**Calculated Young's modulus, volume per atom and bulk modulus for crystals that contain hafnium**

The table listed the Young's modulus, volume per atom and bulk modulus of 7 crystals that contain hafnium, calculated with PBEsol in VASP.

\begin{tabular}{lrrr}
\hline
crystal & Young's modulus (GPa) & volume per atom (Å³) & bulk modulus (GPa) \\
\hline
HfTaC2 (P4/nmm) & 531.55 & 11.533 & 299.05 \\
ZrHf2C3 (Immm) & 442.45 & 12.384 & 248.66 \\
ZrHfCo4Si4 (Cmmm) & 293.54 & 13.055 & 203.66 \\
ZrHfSiGeO8 (I-4) & 264.34 & 10.001 & 239.69 \\
HfSi2C3 (Cmc2\_1) & 233.47 & 11.734 & 198.39 \\
Hf2CoAuSn2 (R3m) & 178.09 & 19.918 & 138.57 \\
HfSe2 (Pca2\_1) & 97.01 & 22.089 & 84.20 \\
\hline
\end{tabular}

HfTaC2 showed the highest Young's modulus in the table (531.55 GPa), while the lowest Young's modulus, 97.01 GPa, was found for HfSe2. Crystals with a higher Young's modulus tended to have a higher bulk modulus as well.

An exception was ZrHfCo4Si4: its Young's modulus of 293.54 GPa was higher than the 264.34 GPa of ZrHfSiGeO8, yet its bulk modulus, 203.66 GPa, was lower than that of ZrHfSiGeO8, 239.69 GPa. A mean Young's modulus of 402.49 GPa was found for the 3 crystals that contain carbon, compared with 208.25 GPa for the remainder.